The 13 crystals of space group Fm-3m in the table below were calculated with PBEsol in the unnamed plane-wave code, and for each we give the minimum optical phonon frequency, elastic constant C44 and elastic constant C12.

| crystal | min. optical phonon at Γ (cm⁻¹) | C44 (GPa) | C12 (GPa) |
|---|---|---|---|
| Ni7Ru | 127.7 | 149.16 | 192.30 |
| Ni7Au | 104.7 | 127.96 | 181.74 |
| K2TaVO6 | −298.5 | 111.66 | 115.63 |
| TiPd7 | 41.7 | 106.79 | 176.70 |
| Ba2TiRuO6 | 128.3 | 105.20 | 114.37 |
| Sr2VReO6 | 86.3 | 85.00 | 113.34 |
| Sr2ScRuO6 | −122.8 | 74.17 | 84.36 |
| Mg2Sc6C | 55.7 | 56.64 | 56.87 |
| Ba2FeBiO6 | 56.9 | 54.61 | 76.77 |
| SrCaNb2O6 | −153.2 | 48.97 | 92.76 |
| Ca6SiSnN2 | 65.5 | 45.33 | 38.36 |
| MnZnF6 | −71.2 | 20.64 | 44.17 |
| SrMnF6 | −26.8 | 6.84 | 11.49 |

Crystals with a higher elastic constant C12 tend to have a higher elastic constant C44 as well, though not necessarily without exceptions. Compare SrCaNb2O6 and Mg2Sc6C. SrCaNb2O6 has the higher elastic constant C12, 92.76 GPa against 56.87 GPa, yet the elastic constant C44 of SrCaNb2O6, at 48.97 GPa, is lower than the 56.64 GPa of Mg2Sc6C. The phonon frequencies in the table follow the usual convention, with imaginary frequencies given a negative sign. A structure with such a frequency is not stable in this form.